## Comparing crystals that contain zirconium by density of states near the Fermi level and Fermi velocity

For 8 crystals that contain zirconium we calculated the density of states near the Fermi level and Fermi velocity with vdW-DF-cx in SIESTA, and the results are in the table below. The crystal structures had been relaxed with PBEsol before these calculations. The mean atomic mass is simply derived from the formula, so it does not depend on the calculations.

| crystal | mean atomic mass (u) | DOS within 0.2 eV of the Fermi level (states/eV per atom) | mean Fermi velocity (×10⁵ m/s) |
|---|---|---|---|
| ZrHfN2 (P-6m2) | 74.43 | 0.256 | 6.4 |
| ZrHfSi2 (Pmmm) | 81.47 | 0.435 | 4.5 |
| ZrPt (Cmcm) | 143.15 | 0.437 | 4.3 |
| ZrHfC (R3m) | 93.91 | 0.495 | 4.0 |
| Zr2NiPt (Amm2) | 109.06 | 0.604 | 3.5 |
| ZrVSi2 (Pmmm) | 49.58 | 0.728 | 3.8 |
| ZrHf (WC type) | 134.86 | 0.893 | 3.3 |
| ZrCu (Cmcm) | 77.39 | 0.922 | 2.5 |

ZrCu comes out with the highest density of states near the Fermi level, at 0.922 states/eV per atom, while ZrHfN2 has the lowest density of states near the Fermi level, at 0.256 states/eV per atom. On the whole, the Fermi velocity and the density of states near the Fermi level move in opposite directions: a higher Fermi velocity tends to come with a lower density of states near the Fermi level. ZrVSi2 and Zr2NiPt go the other way. Although the Fermi velocity of ZrVSi2 (3.8 ×10⁵ m/s) is higher than that of Zr2NiPt (3.5 ×10⁵ m/s), the density of states near the Fermi level of ZrVSi2 (0.728 states/eV per atom) is higher than that of Zr2NiPt (0.604 states/eV per atom).